## Formation energy, Young's modulus and elastic constant C12 of crystals that contain molybdenum

The table below lists the formation energy, Young's modulus and elastic constant C12 of 9 crystals that contain molybdenum, all calculated with PET-OMat-S in UPET.

```
crystal       structure  formation energy (eV/atom)  Young's modulus (GPa)  C12 (GPa)
VCo2MoAs4         P-6m2                     -0.2760                 149.68     117.77
TiCoPtMo          F-43m                     -0.2535                 152.11     175.86
NbAl3Mo4         P4/mmm                     -0.0436                 178.18      47.78
Al3Mo2           I4/mmm                     -0.0994                 178.38     128.43
RuMoSi     half-Heusler                     -0.2228                 209.47     178.57
CoMo3             Pm-3n                      0.0602                 256.42     149.51
Mn2MoSi         Heusler                     -0.3107                 276.87     188.26
Co6WMo           P4/mmm                     -0.0256                 318.38     191.54
Ir9Mo             P-6m2                     -0.0075                 347.21     206.88
```

For elastic constant C12, the extremes are Ir9Mo (206.88 GPa), with the highest value, and NbAl3Mo4 (47.78 GPa), with the lowest value. Crystals with a higher elastic constant C12 tend to have a higher Young's modulus as well, though there are exceptions. Counterexample: TiCoPtMo, elastic constant C12 175.86 GPa, Young's modulus 152.11 GPa, against Al3Mo2, elastic constant C12 128.43 GPa, Young's modulus 178.38 GPa. The elastic constant C12 is higher for TiCoPtMo, the Young's modulus lower.